For 11 crystals that contain titanium, the densities were calculated with PBE in Quantum ESPRESSO and are given in the table. The mean atomic mass is not a result of the calculations but follows from the formula.

```
crystal           density (g/cm³)  mean atomic mass (u)
TiSiGe (C2/c)                 5.4                    50
TiSiGe (Fdd2)                 5.4                    50
TiAs (rock salt)              5.8                    61
Zr3Ti2C5 (C2/m)               6.0                    43
Ti2NbCN2 (P-3m1)              6.2                    38
TiMn2 (P6_3/mmc)              6.9                    53
Hf3Ti5N8 (P4mm)               8.7                    55
Hf2Ti3N5 (R-3m)               9.0                    57
Hf5Ti3C4 (P3m1)              10.0                    90
Hf2TiNbN4 (P2/m)             10.4                    69
TiTa5C6 (P-3m1)              12.8                    85
```

A higher density mostly goes with a higher mean atomic mass in this table. TiMn2 and TiAs are one exception to this tendency: TiMn2 has the higher density (6.9 g/cm³ against 5.8 g/cm³), yet its mean atomic mass is lower (53 u against 61 u). One might expect TiAs to be denser, because its atoms are heavier. They also take up more room, however. The volume per atom is 17.5 Å³ for TiAs and 12.7 Å³ for TiMn2. With density given by mass over volume per atom, this makes TiAs the less dense of the two. Crystals that contain hafnium, 4 in number, have a mean density of 9.5 g/cm³, while the rest average 6.9 g/cm³.